For 8 crystals that contain lithium we calculated the formation energy and mean nearest-neighbour distance with SevenNet-0 in SevenNet, and the results are gathered in the table below.

| crystal | structure | formation energy (eV/atom) | mean nearest-neighbour distance (Å) |
|---|---|---|---|
| Li2AgSn2 | I4_1/amd | −0.343 | 2.78 |
| LiGa | Fd-3m | −0.315 | 2.71 |
| LiGaSe2 | R3m | −0.832 | 2.41 |
| Li3LaSeC | P3m1 | −0.546 | 2.37 |
| Li4TaNb2BiO12 | C2 | −2.189 | 2.02 |
| NaLi7O4 | Cm | −1.718 | 1.99 |
| NaLiI6O16 | P-4 | −0.643 | 1.89 |
| Li2NbPO6 | R3 | −2.209 | 1.83 |

The formation energy ranges from −2.209 eV/atom for Li2NbPO6 up to −0.315 eV/atom for LiGa. The mean nearest-neighbour distance and the formation energy broadly move together here, with a larger mean nearest-neighbour distance typically paired with a higher formation energy. One exception to this is Li4TaNb2BiO12, which has a larger mean nearest-neighbour distance than NaLiI6O16 (2.02 Å against 1.89 Å), yet its formation energy of −2.189 eV/atom is lower than the −0.643 eV/atom of NaLiI6O16. For the 4 crystals that contain oxygen, the formation energy averages −1.690 eV/atom, whereas the other crystals come to −0.509 eV/atom on average.